## Density of states near the Fermi level and work function of films that contain silicon

For 8 films that contain silicon, the density of states near the Fermi level and work function are given in the following table. The values were obtained from calculations with WC in GPAW 26.7.0. For the relaxation of the crystal structures, which was done before these calculations, PBEsol had been used.

```
crystal         crystal structure                     film  DOS within 0.2 eV of the Fermi level (states/eV per atom)  work function (eV)
VSi2(0001)                 P6_222                   10.5 Å                                                        0.9               4.183
HfSi(100)                    Pnma                    3.4 Å                                                        0.9               3.233
TiSiGe(001)                  C2/c                    4.3 Å                                                        0.8               3.975
ZrTiSi2(100)               Pmn2_1                    3.7 Å                                                        0.7               4.076
FeSi2(110)                      –   8 Å, Fe at the surface                                                        0.7               4.830
Ta2NbSi6(001)                   –  13 Å, Ta at the surface                                                        0.7               4.224
MnSi(001)                   P2_13                    8.9 Å                                                        0.6               4.335
TaNbMoSi6(001)                  –  13 Å, Mo at the surface                                                        0.5               4.458
```

For FeSi2(110), the work function is largest in the table, at 4.830 eV. For HfSi(100), it is smallest, at 3.233 eV. As a rule, crystals with a larger work function are seen to have a lower density of states near the Fermi level, although there are exceptions.

An exception to this tendency is formed by FeSi2(110) and MnSi(001). The work function of FeSi2(110) is larger (4.830 eV against 4.335 eV), yet its density of states near the Fermi level (0.7 states/eV per atom) is higher than that of MnSi(001) (0.6 states/eV per atom). VSi2(0001) and Ta2NbSi6(001) have nearly the same work function, 4.183 eV and 4.224 eV, but clearly different values of density of states near the Fermi level: 0.9 states/eV per atom for VSi2(0001) and 0.7 states/eV per atom for Ta2NbSi6(001).